Crystals that contain oxygen: effective hole masses

This table holds effective hole masses for 7 crystals that contain oxygen. The values come from EV93 calculations run in VASP 6.6.1. The geometries were taken from an earlier relaxation with r2SCAN. The column for mean atomic mass is taken from the formula, not from the calculations.

| crystal | structure | hole mass (mₑ) | mean atomic mass (u) |
|---|---|---|---|
| Ca4BiAsO | Cmcm | 0.3 | 66 |
| InSb2BrO4 | P4/mmm | 0.8 | 63 |
| Ca4As2O | I4/mmm | 0.4 | 47 |
| CaLa2SiO6 | R-3 | 1.6 | 44 |
| TiRuO3 | R3c | 1.1 | 39 |
| WSe3O12 | R-3 | 2.4 | 38 |
| SeO3 | R-3c | 2.5 | 32 |

The effective hole mass ranges from 0.3 mₑ for Ca4BiAsO up to 2.5 mₑ for SeO3. Crystals with a larger effective hole mass mostly have a lower mean atomic mass. The tendency does not hold for InSb2BrO4 and Ca4As2O. The effective hole mass of InSb2BrO4 is larger, at 0.8 mₑ against 0.4 mₑ, but its mean atomic mass is higher: 63 u against 47 u.